### Volume per atom, density and formation energy of crystals of space group P3m1 that contain nitrogen

This page collects 7 crystals of space group P3m1 that contain nitrogen together with their volume per atom, density and formation energy, which we calculated with PBE using VASP 6.6.1. Note on the columns: the mean atomic mass follows from the formula alone and does not depend on the calculations.

```
crystal     volume per atom (Å³)  density (g/cm³)  mean atomic mass (u)  formation energy (eV/atom)
Al2B2PN3                    9.98              3.1                  18.6                       -0.77
Al5In2BN8                  11.35              4.5                  30.5                       -0.76
Al2Ga2SbN3                 15.15              4.9                  44.6                       -0.64
Al2Ga3BiN6                 12.64              6.1                  46.3                       -0.46
TiZnSbN                    17.76              5.8                  62.3                       -0.17
Ga2InB3N6                   9.40              5.5                  30.9                       -0.17
Ga3AsPN                    18.67              4.9                  54.8                       -0.16
```

Ga3AsPN shows the highest formation energy in this set, -0.16 eV/atom, and Al2B2PN3 the lowest, -0.77 eV/atom. As a rule of thumb for this table, a higher mean atomic mass goes along with a higher formation energy, though not in every case. Al2Ga3BiN6 and Ga2InB3N6 break the pattern: Al2Ga3BiN6 has the higher mean atomic mass of the two (46.3 u versus 30.9 u), and still its formation energy (-0.46 eV/atom) is lower than that of Ga2InB3N6 (-0.17 eV/atom). Al5In2BN8 and Ga2InB3N6 match closely in mean atomic mass (30.5 u versus 30.9 u) but are well apart in formation energy, where Al5In2BN8 has -0.76 eV/atom and Ga2InB3N6 has -0.17 eV/atom.